The ionisation energy and minimum direct gap of 9 films with (100) faces follow, all computed in SIESTA 5.4.2 with PBE. These calculations use structures relaxed earlier with PBEsol.

```
crystal             crystal structure              film  ionisation energy (eV)  minimum direct gap (eV)
HfGeO4(100)                     I-4m2             5.7 Å                    6.27                     2.70
YSc2InN4(100)                   I-4m2             4.6 Å                    3.29                     1.08
Cs3Rb3IBr2Cl3(100)               Cmm2             8.7 Å                    4.65                     4.06
Cs5Br4Cl(100)                    I4/m            22.6 Å                    5.16                     4.34
Sr2MgB2S6(100)                   C2/m             4.8 Å                    3.92                     2.03
MgZn4O5(100)                      I-4             7.2 Å                    5.76                     1.45
SiGeSn(100)                      C2/m  12.4 Å, H-capped                    4.24                     0.46
Zn4CdSe5(100)                   I-4m2             6.1 Å                    5.57                     1.98
GeSnO4(100)                    Pmn2_1             6.1 Å                    7.41                     1.29
```

Of all entries, YSc2InN4(100) shows the lowest ionisation energy, 3.29 eV, and GeSnO4(100) the highest ionisation energy, 7.41 eV. The table shows no consistent connection between minimum direct gap and ionisation energy. The mean ionisation energy is 6.48 eV for the 3 crystals that contain oxygen and 4.47 eV for all others.